### Crystals of four elements: densities of states near the Fermi level

For 6 crystals of four elements, the densities of states near the Fermi level were calculated with LDA using PySCF, and the results are collected below. The mean atomic mass in the table is not a calculated result. It follows directly from the formula.

| crystal | structure | DOS within 0.2 eV of the Fermi level (states/eV per atom) | mean atomic mass (u) |
|---|---|---|---|
| WMoSi3Ge | P4mm | 0.085 | 72.8 |
| TaMoSi3Ge | P4mm | 0.226 | 72.3 |
| NiPdRuSi6 | P3m1 | 0.254 | 48.3 |
| NiPtRuSi6 | P3m1 | 0.260 | 58.2 |
| CoNiRuSi6 | P3m1 | 0.346 | 43.0 |
| Ba6ZrSnO2 | P4/mmm | 1.129 | 106.6 |

Of all the crystals listed, Ba6ZrSnO2 comes out with the highest density of states near the Fermi level (1.129 states/eV per atom), while WMoSi3Ge has the lowest (0.085 states/eV per atom). Knowing the density of states near the Fermi level of a crystal in this table tells you little about its mean atomic mass.